# Calculated values: defect formation energy, maximum shift of a host atom, density of states near the Fermi level and outward shift of the neighbours of point defects in crystals that contain copper

Listed here are the defect formation energy, maximum shift of a host atom, density of states near the Fermi level and outward shift of the neighbours of 15 point defects in crystals that contain copper. Each value was computed with PBE in VASP 6.6.1.

| crystal | crystal structure | defect | defect formation energy (eV) | max. shift of a host atom (Å) | DOS within 0.4 eV of the Fermi level (states/eV per atom) | mean outward shift of neighbours (Å) |
|---|---|---|---|---|---|---|
| AlCu3 | P4/mmm | Al vacancy, cell of 31 atoms | 1.7 | 0.04 | 0.3 | −0.030 |
| SrCu2Sb2 | P4/nmm | Cu-on-Sb antisite (5-fold site), cell of 30 atoms | 1.6 | 0.19 | 0.3 | −0.157 |
| Al4CuPt | I422 | Al-on-Pt antisite, cell of 24 atoms | 2.3 | 0.11 | 0.4 | 0.029 |
| Al5CuWMo | P4/mmm | Al-on-W antisite, cell of 32 atoms | 1.5 | 0.08 | 0.3 | 0.012 |
| YCu4Au | F-43m | Y vacancy, cell of 23 atoms | 3.5 | 0.06 | 0.5 | −0.045 |
| Al3CuAg2 | P3m1 | Cu-on-Al antisite (next to 3 Ag and 9 Al), cell of 24 atoms | 0.1 | 0.04 | 0.3 | −0.018 |
| Al6Cu | C2/m | Al vacancy (next to 11 Al and 1 Cu), cell of 27 atoms | 0.6 | 0.13 | 0.4 | −0.051 |
| Cu2Sb | P4/nmm | Cu-on-Sb antisite, cell of 24 atoms | 0.9 | 0.14 | 0.3 | −0.057 |
| CuAu7 | Fm-3m | Au vacancy (next to 12 Au), cell of 31 atoms | 0.2 | 0.06 | 0.3 | −0.062 |
| Sr2CuO3 | Immm | Sr vacancy, cell of 29 atoms | 5.7 | 0.20 | 0.2 | 0.181 |
| SrCuSb | P6_3/mmc | Sb-on-Cu antisite, cell of 24 atoms | 1.0 | 0.33 | 0.2 | 0.334 |
| Al4CuRu | P4/mmm | Cu-on-Al antisite, cell of 24 atoms | 0.5 | 0.25 | 0.4 | −0.084 |
| Al4CuIr | I422 | Ir-on-Cu antisite, cell of 24 atoms | −0.9 | 0.10 | 0.4 | 0.000 |
| Cu3SbS4 | I-42m | Cu-on-S antisite, cell of 32 atoms | 1.6 | 0.41 | 0.4 | 0.221 |
| CuW | P4/mmm | Cu vacancy, cell of 31 atoms | 2.0 | 0.11 | 0.7 | −0.035 |

The maximum shift of a host atom and the outward shift of the neighbours show no clear relation here. Of these crystals, 4 contain antimony. Their mean maximum shift of a host atom is 0.27 Å, against 0.11 Å for the others.